**Surface energy and mean nearest-neighbour distance in films that contain tellurium, calculated values**

The table lists surface energy and mean nearest-neighbour distance for 8 films that contain tellurium. All values were calculated with SevenNet-0+D3(BJ) in SevenNet.

\begin{tabular}{lrrrr}
\hline
crystal & crystal structure & film & surface energy (J/m²) & mean nearest-neighbour distance (Å) \\
\hline
ZnHg2Te2Se(100) & I-4m2 & 9.0 Å & 0.29 & 2.6191 \\
ZnCdTe2(11-20) & P3m1 & 4.4 Å & 0.30 & 2.6427 \\
CdTe(10-10) & wurtzite & 12.1 Å & 0.31 & 2.7883 \\
ZnTe(10-10) & wurtzite & 7.4 Å & 0.40 & 2.5796 \\
Zn6Te5Se(100) & C2 & 12.7 Å & 0.42 & 2.5483 \\
ZnCdTeSe(11-20) & R3m & 8.8 Å & 0.42 & 2.5265 \\
GaCuTe2(110) & I-42d & 4.2 Å & 0.45 & 2.5435 \\
RhAsTe(001) & P2\_13 & 6.2 Å & 1.03 & 2.4807 \\
\hline
\end{tabular}

The surface energy mostly runs against the mean nearest-neighbour distance. A larger mean nearest-neighbour distance tends to mean a lower surface energy. Compare CdTe(10-10) with ZnHg2Te2Se(100). CdTe(10-10) has the larger mean nearest-neighbour distance (2.7883 Å against 2.6191 Å), but its surface energy is higher (0.31 J/m² against 0.29 J/m²). The highest surface energy is that of RhAsTe(001), at 1.03 J/m². The lowest surface energy is that of ZnHg2Te2Se(100), at 0.29 J/m². Split the table by whether the crystals contain zinc. The 5 that do have a mean surface energy of 0.37 J/m². The others average 0.60 J/m².